We calculated the density and mean nearest-neighbour distance for 13 crystals that contain tungsten and collected the results in the table below. The method was revPBE, and the program was SIESTA 5.4.2.

| crystal | structure | density (g/cm³) | mean nearest-neighbour distance (Å) |
|---|---|---|---|
| ZrWO5 | I4mm | 4.177 | 1.8907 |
| WC | WC type | 15.294 | 2.2146 |
| ZnWO4 | P2/c | 7.395 | 1.8990 |
| FeNiW4B4 | C2/m | 14.094 | 2.1041 |
| WO3 | P-42_1m | 6.646 | 1.8045 |
| WO2 | rutile | 10.500 | 1.9900 |
| ReWP2 | Pmm2 | 12.217 | 2.4612 |
| WO3 | ReO3 type | 6.806 | 1.9194 |
| WP | WC type | 12.011 | 2.4785 |
| MgWO4 | P2/c | 6.459 | 1.9021 |
| Ta3W2C5 | Immm | 14.627 | 2.2163 |
| NbRe2WP4 | Pmm2 | 10.769 | 2.4732 |
| CrWO6 | P4/mmm | 5.221 | 1.8543 |

The highest density in the table belonged to WC, with 15.294 g/cm³, and the lowest to ZrWO5, with 4.177 g/cm³. When we sorted the crystals by mean nearest-neighbour distance, the density mostly rose along with it: where the mean nearest-neighbour distance was larger, the density was usually higher too. The trend did not hold for every pair. WP had the larger mean nearest-neighbour distance (2.4785 Å against 2.2146 Å), yet its density (12.011 g/cm³) was lower than that of WC (15.294 g/cm³). The mean density was 6.743 g/cm³ for the 7 crystals that contain oxygen and 13.169 g/cm³ for all the others.